Worked example: electron affinity and minimum direct gap of films that contain bromine

We begin with a table of 13 films that contain bromine, giving the electron affinity and minimum direct gap of each as calculated with PBE0@PBE in the program GPAW. All geometries were taken from earlier relaxations with PBEsol.

| crystal | crystal structure | film | electron affinity (eV) | minimum direct gap (eV) |
|---|---|---|---|---|
| CsKBr2(11-20) | – | 7 Å, Cs at the surface | 1.02 | 5.7 |
| RbBr(110) | rock salt | 19.4 Å | 1.07 | 5.7 |
| Ca2BrCl3(11-20) | P-6m2 | 11.8 Å | 1.42 | 6.1 |
| CsK3Na2Br6(11-20) | – | 7 Å, Na at the surface | 1.58 | 5.7 |
| K2SeBr2O5(11-20) | – | 12 Å, Se at the surface | 2.77 | 4.2 |
| Cs2PtBr6(110) | Fm-3m | 7.5 Å | 4.18 | 3.5 |
| CsK3Tl2Br6(11-20) | – | 7 Å, Tl at the surface | 1.67 | 5.1 |
| CsRb2K3Br6(11-20) | – | 7 Å, Rb at the surface | 1.18 | 5.8 |
| Cs3I2Br(100) | Cmmm | 12.6 Å | 0.84 | 5.0 |
| K2SBr2O5(11-20) | – | 12 Å, S at the surface | 2.47 | 5.3 |
| Si3Br(111) | – | 9 Å, H-capped, Br at the surface | 3.86 | 2.9 |
| LiSbBr2F2(100) | Pmn2_1 | 3.9 Å | 3.01 | 4.8 |
| Na2BrCl(110) | P4/mmm | 8.7 Å | 1.26 | 6.6 |

Crystals with a larger electron affinity tend, on the whole, to have a smaller minimum direct gap. Compare Ca2BrCl3(11-20) with Cs3I2Br(100). The electron affinity of Ca2BrCl3(11-20) is larger (1.42 eV against 0.84 eV), while its minimum direct gap is larger (6.1 eV against 5.0 eV). Comparing Na2BrCl(110) with CsKBr2(11-20) gives another exception. Although Na2BrCl(110) has the larger electron affinity, at 1.26 eV against 1.02 eV, its minimum direct gap of 6.6 eV is larger than the 5.7 eV found for CsKBr2(11-20).